### Crystals of two elements, calculated Fermi velocity and mean nearest-neighbour distance

The table below lists the Fermi velocity and mean nearest-neighbour distance of 13 crystals of two elements, calculated with r2SCAN+rVV10 in VASP.

| crystal | mean Fermi velocity (×10⁵ m/s) | mean nearest-neighbour distance (Å) |
|---|---|---|
| MgSc (CsCl type) | 3.639 | 3.109 |
| ZrCd3 (Cu3Au type) | 4.174 | 3.089 |
| ZnCd (Fd-3m) | 15.965 | 2.870 |
| Ag3Pd (P-6m2) | 9.275 | 2.829 |
| CdPt3 (Cu3Au type) | 4.516 | 2.828 |
| NiAg3 (Cu3Au type) | 5.312 | 2.788 |
| ScSe (NiAs type) | 3.402 | 2.741 |
| TaRu3 (Cu3Au type) | 5.102 | 2.736 |
| TiMo3 (Fm-3m) | 5.726 | 2.722 |
| VTe2 (CdI2 type) | 2.407 | 2.716 |
| MnGa (P4/mmm) | 5.489 | 2.657 |
| MoN (WC type) | 6.631 | 2.179 |
| BN (WC type) | 9.193 | 1.807 |

In this table, the Fermi velocity and the mean nearest-neighbour distance showed no clear relation to each other. With almost equal Fermi velocities (9.275 ×10⁵ m/s and 9.193 ×10⁵ m/s), Ag3Pd and BN still came out with clearly different mean nearest-neighbour distances, 2.829 Å and 1.807 Å. Of the crystals in the table, ZnCd had the highest Fermi velocity (15.965 ×10⁵ m/s) and VTe2 the lowest Fermi velocity (2.407 ×10⁵ m/s).